# Computed mean nearest-neighbour distance, electron affinity and band gap of films with (010) faces

This table holds calculated values, not measured ones: the mean nearest-neighbour distance, electron affinity and band gap of 10 films with (010) faces, obtained with HSE06 in VASP 6.6.1.

\begin{tabular}{lrrrrr}
\hline
crystal & crystal structure & film & mean nearest-neighbour distance (Å) & electron affinity (eV) & band gap (eV) \\
\hline
NbAlO4(010) & P2\_12\_12 & 7.4 Å & 1.86 & 3.581 & 3.917 \\
InAlN2(010) & Pna2\_1 & 6.6 Å & 1.89 & 3.736 & 2.436 \\
CaAl2O4(010) & P2\_1/m & 5.7 Å & 1.92 & 1.197 & 5.178 \\
Al2BAs3(010) & Imm2 & 22.8 Å & 2.22 & 3.745 & 1.297 \\
KTlO(010) & C2/m & 5.4 Å & 2.33 & 2.054 & 1.523 \\
Al4GaAsP4(010) & Cm & 5.8 Å & 2.35 & 4.907 & 1.104 \\
AlGa2As2P(010) & Imm2 & 17.8 Å & 2.39 & 4.036 & 1.578 \\
Al3Ga3Sb2As3P(010) & Cm & 12.3 Å & 2.45 & 3.924 & 1.420 \\
Al4Sb2AsP(010) & Cm & 10.4 Å & 2.45 & 4.297 & 1.268 \\
ZnInAgTe3(010) & Cm & 6.7 Å & 2.67 & 3.839 & 1.753 \\
\hline
\end{tabular}

On the whole, the electron affinity is larger where the mean nearest-neighbour distance is larger, though not in every case. ZnInAgTe3(010) and Al4GaAsP4(010) go against this: with 2.67 Å against 2.35 Å, ZnInAgTe3(010) has the larger mean nearest-neighbour distance, while its electron affinity (3.839 eV) is smaller than that of Al4GaAsP4(010) (4.907 eV). The mean nearest-neighbour distance ranges from 1.86 Å for NbAlO4(010) to 2.67 Å for ZnInAgTe3(010). Compare InAlN2(010) with CaAl2O4(010). With 1.89 Å and 1.92 Å, the two are almost alike in mean nearest-neighbour distance, yet the electron affinity is 3.736 eV for InAlN2(010) and 1.197 eV for CaAl2O4(010).